Calculated densities of states near the Fermi level of crystals that contain nitrogen

We calculated the densities of states near the Fermi level for 19 crystals that contain nitrogen and collected the results in the table below. The method was PBE, and the program was Quantum ESPRESSO. We did not relax the structures in this step. They had already been relaxed with PBEsol. Note for beginners: the mean atomic mass was obtained from the chemical formula alone, not from the calculations.

```
crystal,mean atomic mass (u),DOS within 0.2 eV of the Fermi level (states/eV per atom)
Ta4NbN5 (P-6m2),88.67,0.04
GaB3As2N2 (R3m),35.00,0.04
GaBiN2 (R-3m),76.68,0.07
Ga3AsPN (P3m1),54.85,0.08
Al2GaPN2 (P3m1),30.45,0.09
Hf4C3N (R-3m),95.50,0.15
Zr3Hf2SiCN3 (Imm2),71.28,0.31
VW2CN2 (Amm2),76.44,0.34
HfTiRuN3 (Imm2),61.57,0.38
HfNb2N3 (P-3m1),67.72,0.44
Hf2TiNb2N5 (Immm),66.07,0.44
Ti2WCN2 (P3m1),53.27,0.45
Hf4CN2 (I4/mmm),107.71,0.46
TiWN (Pmn2_1),81.90,0.49
HfW4CN4 (R3m),98.19,0.53
TiMoN2 (P6_3/mmc),42.96,0.60
CrN (WC type),33.00,0.67
Ti2W2CN (I-4m2),81.57,0.76
Fe3PdN (Pm-3m),57.59,0.81
```

Sorting the crystals by density of states near the Fermi level did not put the mean atomic mass in any clear order. Among the crystals, 4 contain gallium. Their mean density of states near the Fermi level was 0.07 states/eV per atom, while the others had a mean density of states near the Fermi level of 0.46 states/eV per atom.